Volume per atom and density of crystals that contain gallium

For 10 crystals that contain gallium, volume per atom and density were computed at the PET-OMAD-S level with UPET 0.3.1, as listed below. Mean atomic mass needs no calculation. The formula fixes it.

```
crystal             mean atomic mass (u)  volume per atom (Å³)  density (g/cm³)
Al2Ga2InP5 (I-4m2)                 46.31                  21.2            3.619
AlGa3AsP3 (Cm)                     50.50                  20.8            4.031
Sc3GaN4 (P6_3mc)                   32.58                  12.6            4.284
Al3Ga2 (Immm)                      44.08                  16.6            4.417
MgGaTe2I (P2/m)                    95.23                  30.7            5.143
AlGaO3 (R-3)                       28.94                   9.1            5.260
AlGaIn2Se6 (P-6m2)                 80.02                  24.3            5.465
AlGa4InN6 (Cm)                     42.06                  11.9            5.885
ZrGa3 (I4/mmm)                     75.10                  16.7            7.456
Ga2InBi3 (P-3m1)                  146.87                  26.8            9.089
```

Where the volume per atom is larger, the mean atomic mass is usually higher too. The trend breaks for Al2Ga2InP5 and ZrGa3. Although the volume per atom of Al2Ga2InP5 is larger, at 21.2 Å³ against 16.7 Å³, its mean atomic mass of 46.31 u is lower than the 75.10 u of ZrGa3.